**Table of substitution energy and density of states near the Fermi level for point defects in crystals that contain platinum**

Below are the substitution energy and density of states near the Fermi level of 11 point defects in crystals that contain platinum, all calculated with r2SCAN in VASP.

```
crystal,crystal structure,defect,substitution energy (eV),DOS within 0.4 eV of the Fermi level (states/eV per atom)
PtSi,Pnma,"Ag-doped, cell of 32 atoms",0.50,0.206
Pt2Si3,P6_3/mmc,"Au-doped, cell of 40 atoms",1.95,0.262
PtSb2,Pa-3,"Co-doped, cell of 24 atoms",1.59,0.266
Pt2Si,I4/mmm,"Zn-doped, cell of 24 atoms",1.57,0.302
MgPt5P,P4/mmm,"Sb-doped, cell of 28 atoms",1.50,0.403
Cu3Pt,Cu3Au type,"Fe-doped, cell of 32 atoms",1.34,0.434
AlPt3,P4/mbm,"Au-doped, cell of 32 atoms",0.57,0.478
SrPt2,cubic Laves,"Y-doped, cell of 24 atoms",-0.54,0.550
Ti2PdPt9,P4/mmm,"Cu-doped, cell of 24 atoms",0.42,0.672
AgPt3,Cu3Au type,"Sn-doped, cell of 32 atoms",-1.35,0.799
V3Pt,Pm-3n,"Ta-doped, cell of 32 atoms",0.21,1.142
```

On the whole, the density of states near the Fermi level falls as the substitution energy rises in this table. Against this, Zn-doped Pt2Si has a higher substitution energy than Ag-doped PtSi (1.57 eV against 0.50 eV), while its density of states near the Fermi level is higher: 0.302 states/eV per atom against 0.206 states/eV per atom. The 3 crystals that contain silicon have a mean density of states near the Fermi level of 0.257 states/eV per atom, and the others one of 0.593 states/eV per atom. Of all the crystals here, Ta-doped V3Pt has the highest density of states near the Fermi level (1.142 states/eV per atom) and Ag-doped PtSi the lowest (0.206 states/eV per atom). The defect energies are for neutral defects, with atoms exchanged with the pure elements.